Crystals that contain tungsten: density of states near the Fermi level, formation energy and mean nearest-neighbour distance

The following data cover 14 crystals that contain tungsten. Their density of states near the Fermi level, formation energy and mean nearest-neighbour distance were calculated with PBEsol, using VASP 6.6.1. The column of mean atomic mass follows directly from each formula rather than from the calculations.

```
crystal    structure  mean atomic mass (u)  DOS within 0.2 eV of the Fermi level (states/eV per atom)  formation energy (eV/atom)  mean nearest-neighbour distance (Å)
W3Mo2N5         Amm2                  81.3                                                      0.512                       -0.41                                2.167
TiWN2          P-3m1                  64.9                                                      0.214                       -1.12                                2.137
TaW6            C2/m                 183.4                                                      0.379                       -0.06                                2.730
TiNb3WC5         R3m                  57.0                                                      0.348                       -0.55                                2.188
WP              Pnma                 107.4                                                      0.402                       -0.46                                2.458
TiVWN3          Imm2                  54.1                                                      0.612                       -1.09                                2.058
TaIr2W        P4/mmm                 187.3                                                      0.628                       -0.44                                2.751
Nb3W5            R32                 149.7                                                      0.781                        0.08                                2.621
ReW3            R-3m                 184.4                                                      0.706                        0.06                                2.715
TiW             Cmmm                 115.9                                                      1.349                       -0.03                                2.713
Ni4W            I4/m                  83.7                                                      0.906                       -0.13                                2.503
TaWMo2As4      P-6m2                 107.0                                                      1.033                        0.46                                2.470
HfTaWC3         P3m1                  96.6                                                      0.340                       -0.55                                2.214
WSeO6         P4/mmm                  44.9                                                      0.464                       -1.10                                1.856
```

At 2.751 Å, the mean nearest-neighbour distance of TaIr2W is the largest in the table. The mean nearest-neighbour distance of WSeO6, at 1.856 Å, is the smallest. There is a general tendency for a higher mean atomic mass to be accompanied by a larger mean nearest-neighbour distance. One departure from the tendency involves WP and Ni4W. Although WP has the higher mean atomic mass of the two, at 107.4 u against 83.7 u, its mean nearest-neighbour distance of 2.458 Å is smaller than the 2.503 Å of Ni4W.